Calculated effective hole mass and effective electron mass for crystals that contain tellurium

This table covers 11 crystals that contain tellurium. The columns give effective hole mass and effective electron mass, calculated with LDA using SIESTA 5.4.2. The geometries used here were relaxed with rev-vdW-DF2 first. The mean atomic mass column is derived from the formula alone.

```
crystal             mean atomic mass (u)  hole mass (mₑ)  electron mass (mₑ)
W2Mo2Te3Se5 (P3m1)                111.44             1.3               0.746
WMoTe3S (Pm)                      115.77             2.4               0.603
WMoTe3S (P3m1)                    115.77             1.1               0.573
W2Mo2Te6SeS (Pm)                  119.68             2.3               0.542
MoTe2 (P6_3/mmc)                  117.05             1.4               0.496
W2Te3Se (C2/m)                    138.24             1.5               0.490
ScGe2SbTe5 (P3m1)                 105.55             0.1               0.424
Y2GeSb2Te7 (P3m1)                 115.60             0.3               0.400
ZnSnTe2 (R3m)                     109.82             0.2               0.293
GeBiSbTe4 (P2_1/m)                130.54             0.1               0.111
GeBiSbTe4 (R3m)                   130.54             0.1               0.088
```

Of all entries, W2Mo2Te3Se5 has the largest effective electron mass (0.746 mₑ). GeBiSbTe4 (R3m) has the smallest (0.088 mₑ). On the whole, the effective hole mass follows the effective electron mass upward.

One exception involves W2Mo2Te3Se5 and W2Mo2Te6SeS. Of the two, W2Mo2Te3Se5 has the larger effective electron mass, 0.746 mₑ to 0.542 mₑ. Its effective hole mass, at 1.3 mₑ, is smaller than the 2.3 mₑ of W2Mo2Te6SeS. The mean effective electron mass is 0.592 mₑ among the 5 crystals that contain molybdenum. It is 0.301 mₑ among the others.